Calculated values of elastic constant C44, Young's modulus and lattice parameter a for crystals of the CsCl type that contain magnesium

This table collects our MACE-MPA-0 results for the elastic constant C44, Young's modulus and lattice parameter a of 10 crystals of the CsCl type that contain magnesium. We run all calculations in MACE.

```
crystal	C44 (GPa)	Young's modulus (GPa)	a (Å)
MgRh	70.28	145.7	3.13
MgPd	55.38	90.0	3.18
MgSc	50.02	75.2	3.59
MgAu	46.10	74.0	3.30
YMg	42.83	69.1	3.81
MgAg	41.58	61.8	3.33
GdMg	41.02	60.8	3.82
LuMg	38.26	60.0	3.73
LaMg	35.31	57.1	3.96
LiMg	27.48	37.7	3.44
```

The ranking by elastic constant C44 repeats the ranking by Young's modulus exactly. LiMg gives the lowest Young's modulus we find in this table, 37.7 GPa, while MgRh gives the highest Young's modulus, 145.7 GPa.